**Calculated density, minimum direct gap, formation energy and mean nearest-neighbour distance of crystals of space group P4/mmm**

The density, minimum direct gap, formation energy and mean nearest-neighbour distance of 7 crystals of space group P4/mmm were computed with r2SCAN. VASP 6.6.1 was used for all runs, and the table shows the results.

```
crystal    density (g/cm³)  minimum direct gap (eV)  formation energy (eV/atom)  mean nearest-neighbour distance (Å)
Pb4Te3Se             7.973                      0.7                     −0.5348                                3.180
Pb4Te2SeS            7.816                      0.3                     −0.5270                                3.165
Sr2TaInO6            6.821                      2.8                     −2.9078                                2.150
SrZr2PbO6            6.633                      3.6                     −3.1547                                2.245
Ca2HfTiO6            5.331                      2.5                     −3.4872                                2.109
Rb2ICl               3.754                      4.2                     −1.9766                                3.580
CsMg4AsN2            3.450                      0.9                     −0.5725                                2.400
```

The formation energy ranges from −3.4872 eV/atom for Ca2HfTiO6 to −0.5270 eV/atom for Pb4Te2SeS. In general, a larger mean nearest-neighbour distance goes with a higher formation energy.

Rb2ICl and Pb4Te2SeS go against this. Rb2ICl has a larger mean nearest-neighbour distance (3.580 Å against 3.165 Å), yet its formation energy is lower (−1.9766 eV/atom against −0.5270 eV/atom). The 3 crystals that contain oxygen have a mean formation energy of −3.1832 eV/atom. The others have a mean of −0.9027 eV/atom.

Calculations of this kind do not tell us whether each crystal can be made. Some of them exist only on paper.